# Mean nearest-neighbour distance and density of crystals of three elements: calculated values

For each of 12 crystals of three elements, the table gives the mean nearest-neighbour distance and density as calculated with HSE12s in the unnamed code.

```
crystal  structure  mean nearest-neighbour distance (Å)  density (g/cm³)
ScAl3C3   P6_3/mmc                                 2.05              3.4
Si4GeC3      P-43m                                 1.99              3.7
Si2GeC       P-4m2                                 2.07              3.9
Si4Ge3C      P-43m                                 2.14              4.0
ScGa3C3   P6_3/mmc                                 2.08              5.7
ScIn3C3   P6_3/mmc                                 2.27              6.6
SrRuO3      I4/mcm                                 2.08              6.7
SrPbO3      I4/mcm                                 2.22              8.0
SrTaO3      I4/mcm                                 2.16              8.2
ScTl3C3   P6_3/mmc                                 2.32             10.0
AlInAu6     P4/mmm                                 2.87             15.5
AlInPt6     P4/mmm                                 2.73             17.9
```

Of the crystals in the table, AlInAu6 has the largest mean nearest-neighbour distance, at 2.87 Å, and Si4GeC3 has the smallest mean nearest-neighbour distance, at 1.99 Å. Crystals with a larger mean nearest-neighbour distance mostly have a higher density as well. ScIn3C3 does not follow this: its mean nearest-neighbour distance is larger than that of SrTaO3 (2.27 Å against 2.16 Å), yet its density is lower (6.6 g/cm³ against 8.2 g/cm³).